The following table gathers calculated defect formation energy and maximum gap near the Fermi level for 10 point defects in crystals that contain nickel. The calculations were performed in VASP 6.6.1 at the r2SCAN level.

```
crystal     crystal structure                                              defect  defect formation energy (eV)  max. gap near the Fermi level (eV)
Sc2Ni2BiSb                R3m  Ni-on-Sc antisite (10-fold site), cell of 24 atoms                           3.8                               0.223
LuNiSb           half-Heusler                    O interstitial, cell of 25 atoms                          -1.5                               0.265
YNiSb            half-Heusler                   Ne interstitial, cell of 25 atoms                           2.0                               0.321
ScNiSb           half-Heusler                 Sb-on-Sc antisite, cell of 48 atoms                           3.6                               0.322
MnNiHO3                Cmc2_1                        Ni vacancy, cell of 23 atoms                           2.7                               0.676
Mg6NiO8                 Fm-3m                 Ni-on-Mg antisite, cell of 30 atoms                           3.7                               1.133
NiWO4                    P2/c                  W-on-Ni antisite, cell of 24 atoms                           1.2                               1.134
Na2NiO2                  Immm                 Na-on-Ni antisite, cell of 35 atoms                           0.8                               1.283
MnNiO3                    R-3                    O interstitial, cell of 41 atoms                           3.0                               1.456
KNiF3        cubic perovskite                         K vacancy, cell of 39 atoms                           5.5                               2.966
```

At 2.966 eV, the maximum gap near the Fermi level of the K vacancy in KNiF3 is the largest in the table, whereas that of the Ni-on-Sc antisite in Sc2Ni2BiSb, at 0.223 eV, is the smallest. As far as these crystals are concerned, the defect formation energy and the maximum gap near the Fermi level seem to vary independently. Those crystals that contain antimony, 4 in number, average 0.283 eV in maximum gap near the Fermi level, whereas the rest average 1.441 eV. Each defect is treated as neutral, with its energy referred to the pure elements as the source or sink of atoms.